For 9 point defects in crystals that contain arsenic, the table gives the substitution energy and change in volume per atom calculated with MACE-MPA-0 in MACE 0.3.16.

| crystal | crystal structure | defect | substitution energy (eV) | change in volume (%) |
|---|---|---|---|---|
| TiAs | P6_3/mmc | P-doped, cell of 32 atoms | −0.293 | −0.73 |
| Al3As2P | Imm2 | Sn-doped, cell of 30 atoms | 1.130 | 0.78 |
| GaAs | zinc blende | B-doped, cell of 32 atoms | 1.690 | −2.66 |
| Ag3AsS4 | Pmn2_1 | Se-doped, cell of 32 atoms | 0.043 | 0.90 |
| Al4AsP3 | R3m | Te-doped, cell of 32 atoms | 0.887 | 2.07 |
| GaB2As3 | P3m1 | Si-doped, cell of 24 atoms | −0.161 | 4.40 |
| LaOs4As12 | Im-3 | Ag-doped, cell of 34 atoms | 1.610 | 1.42 |
| Al3B2AsP4 | R3m | Ge-doped, cell of 40 atoms | 0.484 | 0.67 |
| Al3In2AsP4 | R3m | Sn-doped, cell of 40 atoms | 0.601 | −0.14 |

There is no clear link between substitution energy and change in volume per atom among these crystals. Here the defects carry no charge, and atoms are exchanged with the pure elements in computing their energies.